The data set covers 11 crystals of three elements. For each crystal it gives formation energy and mean nearest-neighbour distance, calculated with optB88-vdW using VASP 6.6.1.

```
crystal            formation energy (eV/atom)  mean nearest-neighbour distance (Å)
Mg4TeSe3 (P-43m)                       −1.242                               2.6213
TiNbMo2 (Heusler)                      −0.097                               2.7673
Zr2AlSb3 (P-4m2)                       −0.578                               2.9288
ZnPtGe2 (P-3m1)                        −0.183                               2.5962
PdPtGe2 (Pmc2_1)                       −0.440                               2.5236
FeCo4Ni (P3m1)                          0.014                               2.4596
LuRu2Si2 (I4/mmm)                      −0.800                               2.5273
NiCu2Bi (Heusler)                       0.305                               2.7366
GaRh5P (P4/mmm)                        −0.367                               2.4855
WSnS4 (P-6m2)                          −0.516                               2.5218
In2GeTe4 (R3m)                         −0.224                               2.9385
```

The formation energy ranges from −1.242 eV/atom for Mg4TeSe3 to 0.305 eV/atom for NiCu2Bi. No clear trend links formation energy and mean nearest-neighbour distance in these data.